Density of states near the Fermi level and work function of films with (110) faces

This table covers 13 films with (110) faces. It shows the density of states near the Fermi level and work function of each. The values were computed with PBEsol, using PySCF.

| crystal | crystal structure | film | DOS within 0.2 eV of the Fermi level (states/eV per atom) | work function (eV) |
|---|---|---|---|---|
| AlIr(110) | – | 11 Å, Al at the surface | 0.32 | 5.25 |
| Cu(110) | fcc | 5.0 Å | 0.35 | 4.62 |
| TaC(110) | – | 9 Å, Ta at the surface | 0.36 | 4.20 |
| ZnCuAgPt(110) | – | 9 Å, Ag at the surface | 0.36 | 4.99 |
| Zn2Cu2AgAuPt2(110) | – | 9 Å, Au at the surface | 0.38 | 5.10 |
| Si(110) | I4_1/amd | 6.7 Å | 0.43 | 4.97 |
| AgAu2Sn3(110) | – | 15 Å, Ag at the surface | 0.44 | 4.19 |
| Al3Pt2Ir5(110) | – | 11 Å, Pt at the surface | 0.55 | 5.89 |
| ZrTaSi4(110) | – | 7 Å, Ta at the surface | 0.56 | 4.05 |
| HfOs(110) | CsCl type | 9.1 Å | 0.59 | 4.75 |
| CuSe(110) | – | 8 Å, Se at the surface | 0.85 | 5.53 |
| Cu2TeSe(110) | – | 8 Å, Te at the surface | 1.03 | 4.93 |
| Ta(110) | – | 14 Å, Ta at the surface | 1.27 | 5.08 |

There is no clear trend of the density of states near the Fermi level with the work function in this table. Zn2Cu2AgAuPt2(110) and Ta(110) have nearly the same work function, 5.10 eV and 5.08 eV. Their density of states near the Fermi level differs clearly, 0.38 states/eV per atom against 1.27 states/eV per atom. Among the crystals here, 3 contain tantalum. For these, the work function averages 4.44 eV. For all others it averages 5.02 eV. Of all crystals here, Al3Pt2Ir5(110) has the largest work function. Its value is 5.89 eV. The smallest work function is that of ZrTaSi4(110), at 4.05 eV.